The Young's modulus, bulk modulus and mean nearest-neighbour distance of 9 crystals of space group C2/m were calculated with SevenNet-0, using SevenNet, and are collected in the table.

| crystal | Young's modulus (GPa) | bulk modulus (GPa) | mean nearest-neighbour distance (Å) |
|---|---|---|---|
| ScInSi2O7 | 161.89 | 149.93 | 1.728 |
| Hf2SiGeO8 | 292.10 | 226.52 | 1.879 |
| Sc7AlN8 | 268.77 | 192.17 | 2.203 |
| Al5Ni3Cu2 | 102.06 | 124.06 | 2.416 |
| Al5Cu3Ag2 | 50.76 | 96.49 | 2.505 |
| BaNi2GeAs | 51.79 | 59.71 | 2.536 |
| MnBiS2Cl | 42.44 | 34.81 | 2.590 |
| In2Ni3Bi2 | 54.76 | 83.81 | 2.640 |
| CoCuAu2 | 50.47 | 138.28 | 2.676 |

Hf2SiGeO8 has the highest Young's modulus in the table (292.10 GPa), and MnBiS2Cl the lowest Young's modulus (42.44 GPa). The data show a tendency for the mean nearest-neighbour distance to be smaller in crystals whose Young's modulus is higher. The tendency does not hold for In2Ni3Bi2 relative to Al5Cu3Ag2: with 54.76 GPa against 50.76 GPa, In2Ni3Bi2 has the higher Young's modulus, but its mean nearest-neighbour distance of 2.640 Å is larger than that of Al5Cu3Ag2, 2.505 Å.